For 15 crystals of space group C222 that contain gold I ran PBEsol calculations in VASP. The table gives the resulting volume per atom and lattice parameter b. The mean atomic mass is not a calculated result. It follows from the formula.

| crystal | mean atomic mass (u) | volume per atom (Å³) | b (Å) |
|---|---|---|---|
| TiAl8Au3 | 71.22 | 17.4 | 9.1263 |
| In2Ag5Au | 120.75 | 17.7 | 8.3736 |
| Ca2Au3PdSi4 | 88.98 | 18.1 | 9.9133 |
| Ga8AgAu | 86.26 | 18.2 | 11.7761 |
| In8AuPd | 122.20 | 23.7 | 12.0721 |
| CuAuSn8 | 121.02 | 24.1 | 11.6074 |
| AuPdSn8 | 125.31 | 24.2 | 11.5797 |
| In4AuPdSb4 | 124.97 | 24.3 | 11.8283 |
| K4AuPd3Pb4 | 125.12 | 25.7 | 11.6177 |
| CdAuSn8 | 125.91 | 25.7 | 11.7972 |
| AuPdPb4Sb4 | 161.92 | 26.4 | 11.9770 |
| AuPdBi4Sb4 | 162.63 | 26.8 | 12.4072 |
| AuPdPb8 | 196.10 | 27.5 | 12.1087 |
| AuPdBi8 | 197.52 | 28.3 | 12.5905 |
| CdAuPb8 | 196.70 | 28.9 | 11.9831 |

Of all entries, AuPdBi8 has the largest lattice parameter b (12.5905 Å) and In2Ag5Au the smallest (8.3736 Å). The lattice parameter b and the volume per atom tend to rise together in this table. In8AuPd and K4AuPd3Pb4 go against this. In8AuPd has the larger lattice parameter b (12.0721 Å against 11.6177 Å), yet its volume per atom is smaller: 23.7 Å³ against 25.7 Å³. Ga8AgAu and K4AuPd3Pb4 have nearly the same lattice parameter b, 11.7761 Å and 11.6177 Å, but clearly different volumes per atom: 18.2 Å³ and 25.7 Å³.